Calculated minimum direct gaps for 13 crystals of space group R3m. Method: TPSS. Code: VASP 6.6.1. Geometry came from an earlier relaxation with PBE+D3(BJ), not with the method used here. The mean atomic mass column comes from the formula, not from the calculations.

| crystal | minimum direct gap (eV) | mean atomic mass (u) |
|---|---|---|
| NaHS | 3.633 | 18.69 |
| In2SeS | 0.693 | 85.17 |
| MoSeS | 1.674 | 68.99 |
| Al2TeSe | 1.670 | 65.13 |
| BiSbTeSe2 | 0.413 | 123.26 |
| In2TeSe | 0.181 | 109.05 |
| WS2 | 1.954 | 82.65 |
| InSbS3 | 0.846 | 66.55 |
| InSbSe3 | 0.531 | 94.70 |
| SnPbAs2 | 0.404 | 118.94 |
| MoSe2 | 1.548 | 84.63 |
| GaInSe2 | 0.481 | 85.62 |
| WSeS | 1.835 | 98.29 |

Largest value of minimum direct gap is for NaHS (3.633 eV). Smallest is for In2TeSe (0.181 eV). Crystals with a larger minimum direct gap mostly have a lower mean atomic mass. Not without exceptions. WSeS is an exception with respect to InSbS3. Its minimum direct gap is larger (1.835 eV against 0.846 eV), but its mean atomic mass is higher (98.29 u against 66.55 u). Another exception: WS2 against Al2TeSe. The minimum direct gap of WS2 is larger, 1.954 eV against 1.670 eV. Its mean atomic mass is still higher, 82.65 u against 65.13 u.